## A table of formation energy, density of states near the Fermi level and volume per atom for crystals that contain strontium

The following table collects formation energy, density of states near the Fermi level and volume per atom for 8 crystals that contain strontium. These are calculated values, obtained with LDA using VASP 6.6.1. The mean atomic mass in the table is not a result of the calculations. It follows directly from the formula.

```
crystal             mean atomic mass (u)  formation energy (eV/atom)  DOS within 0.2 eV of the Fermi level (states/eV per atom)  volume per atom (Å³)
SrCaTa2O6 (Imm2)                    58.6                       -3.27                                                        0.3                12.322
SrMgNb2O6 (P4/mmm)                  39.4                       -2.91                                                        0.3                12.455
SrCuPbO3 (Imm2)                     67.7                       -1.78                                                        0.1                14.082
Sr2NbPbO6 (Fm-3m)                   57.1                       -2.60                                                        0.2                14.779
SrNiGe3 (I4mm)                      72.8                       -0.56                                                        0.3                18.208
SrAg2Si2 (I4/mmm)                   71.9                       -0.38                                                        0.3                19.018
SrAl2Ag2 (I4/mmm)                   71.5                       -0.28                                                        0.5                21.026
SrHfP2 (R-3m)                       82.0                       -1.27                                                        0.2                21.358
```

Crystals with a larger volume per atom tend to have a higher formation energy as well. We should not read too much into this tendency. For SrHfP2 the volume per atom is 21.358 Å³ and for SrAg2Si2 it is 19.018 Å³, so SrHfP2 has the larger volume per atom. Its formation energy, however, is lower, at -1.27 eV/atom against -0.38 eV/atom. Among the crystals in the table, SrHfP2 has the largest volume per atom (21.358 Å³), and SrCaTa2O6 has the smallest volume per atom (12.322 Å³).